I calculated lattice parameter c, mean nearest-neighbour distance and density for 10 crystals of space group P2_1/m that contain nitrogen with PET-OMAD-S, using UPET 0.3.1. The results are collected in the table below.

| crystal | c (Å) | mean nearest-neighbour distance (Å) | density (g/cm³) |
|---|---|---|---|
| LaCN2Cl | 7.57 | 1.85 | 4.5 |
| ZrSi2N4 | 7.92 | 1.78 | 3.9 |
| Ge2SiN4 | 7.91 | 1.78 | 4.6 |
| Sc3AlN4 | 10.24 | 2.16 | 4.3 |
| Nb4CN | 10.76 | 2.16 | 8.1 |
| ScGaInN3 | 7.61 | 2.18 | 6.8 |
| Hf3CN2 | 7.85 | 2.25 | 13.7 |
| Zr2TaNbN4 | 10.94 | 2.20 | 9.6 |
| Hf2TiN3 | 7.63 | 2.18 | 11.5 |
| GeSn2N4 | 8.61 | 1.92 | 5.7 |

The highest density in the table belongs to Hf3CN2 (13.7 g/cm³), the lowest to ZrSi2N4 (3.9 g/cm³). Crystals with a higher density mostly have a larger mean nearest-neighbour distance as well. Ge2SiN4 and Sc3AlN4 are an exception. Ge2SiN4 has the higher density (4.6 g/cm³ against 4.3 g/cm³). Yet its mean nearest-neighbour distance is smaller, at 1.78 Å against 2.16 Å. The results do not establish that all of these crystals can be made. Some of them are only known on paper.